### Table of work function, density of states near the Fermi level and surface energy: films that contain tantalum

Using VASP and PBEsol, the work function, density of states near the Fermi level and surface energy were calculated for 14 films that contain tantalum. The results are tabulated below.

| crystal | crystal structure | film | work function (eV) | DOS within 0.2 eV of the Fermi level (states/eV per atom) | surface energy (J/m²) |
|---|---|---|---|---|---|
| TaWC(11-20) | P3m1 | 4.6 Å | 3.88 | 0.828 | 3.7 |
| TaW2(001) | Fmmm | 13.5 Å | 4.88 | 0.606 | 3.5 |
| Ta2WN3(10-10) | P-62m | 4.5 Å | 4.51 | 0.650 | 3.1 |
| Ta3Co2Mo(110) | Fmm2 | 8.5 Å | 4.43 | 1.054 | 3.1 |
| Ta2Co(101) | I4/mcm | 7.6 Å | 4.38 | 1.120 | 3.1 |
| HfTaSi(010) | Pnma | 7.2 Å | 3.87 | 0.786 | 2.8 |
| TiTaCoRu(110) | P4mm | 4.3 Å | 4.40 | 0.695 | 2.3 |
| TaSiAs(100) | P4/nmm | 7.0 Å | 4.58 | 0.639 | 2.1 |
| TiTaSi2(11-20) | R-3m | 7.1 Å | 4.57 | 0.754 | 2.1 |
| TaAlGa2(100) | I-4m2 | 7.6 Å | 4.51 | 0.499 | 1.9 |
| TiTa2C3(100) | C2/m | 13.2 Å | 3.77 | 0.313 | 1.9 |
| Ta2WMoN4(010) | Cm | 4.6 Å | 3.56 | 0.367 | 1.5 |
| Ta2Nb3CN4(110) | I4/mmm | 4.4 Å | 3.42 | 0.563 | 1.4 |
| Ta2V3CN4(110) | I4/mmm | 8.4 Å | 3.48 | 0.599 | 1.3 |

The densities of states near the Fermi level range from 0.313 states/eV per atom for TiTa2C3(100) to 1.120 states/eV per atom for Ta2Co(101). Taken as a whole, the entries with a higher surface energy also show a higher density of states near the Fermi level in most cases. TaW2(001) and HfTaSi(010) run counter to this tendency. TaW2(001) has the higher surface energy of the two, 3.5 J/m² against 2.8 J/m², but a lower density of states near the Fermi level, 0.606 states/eV per atom against 0.786 states/eV per atom. The 3 crystals that contain cobalt have a mean density of states near the Fermi level of 0.956 states/eV per atom, compared with 0.600 states/eV per atom for the others.